## Calculated formation energy and volume per atom for crystals that contain lanthanum

What follows is a table of 13 crystals that contain lanthanum. The formation energy and volume per atom in it were calculated at the MACE-MPA-0 level with MACE 0.3.16. Keep in mind that the mean atomic mass comes from the formula, not from the calculations.

| crystal | mean atomic mass (u) | formation energy (eV/atom) | volume per atom (Å³) |
|---|---|---|---|
| LaRu2 (P6/mmm) | 113.68 | 0.00 | 22.4 |
| La3Sn (Cu3Au type) | 133.86 | -0.50 | 32.1 |
| LaAgSb2 (P4/nmm) | 122.58 | -0.76 | 27.1 |
| NaLaSeO (R3m) | 64.22 | -2.19 | 22.1 |
| LaAl4Bi3O12 (Im-3m) | 53.29 | -2.48 | 11.1 |
| La2AlBiO6 (P4/mmm) | 60.98 | -2.52 | 14.2 |
| La2ZnO4 (I4/mmm) | 58.17 | -2.90 | 14.0 |
| LaNbO4 (C2/m) | 49.30 | -3.16 | 17.2 |
| KLaTi2O6 (Pmm2) | 36.97 | -3.20 | 12.3 |
| La2MgO4 (I4/mmm) | 52.30 | -3.31 | 13.8 |
| La2ScTaO7 (Cmmm) | 55.97 | -3.35 | 14.5 |
| La4LuYO9 (Cm) | 64.23 | -3.60 | 15.7 |
| La3ScO6 (Amm2) | 55.77 | -3.60 | 16.0 |

As a rough rule, crystals with a higher mean atomic mass here also tend to have a larger volume per atom, though not in every case. For La2ZnO4 and LaNbO4, the mean atomic mass is 58.17 u and 49.30 u, and the volume per atom is 14.0 Å³ and 17.2 Å³. Here the crystal with the higher mean atomic mass has the smaller volume per atom, against the tendency. In this set, La3Sn has the largest volume per atom, 32.1 Å³, and LaAl4Bi3O12 the smallest, 11.1 Å³.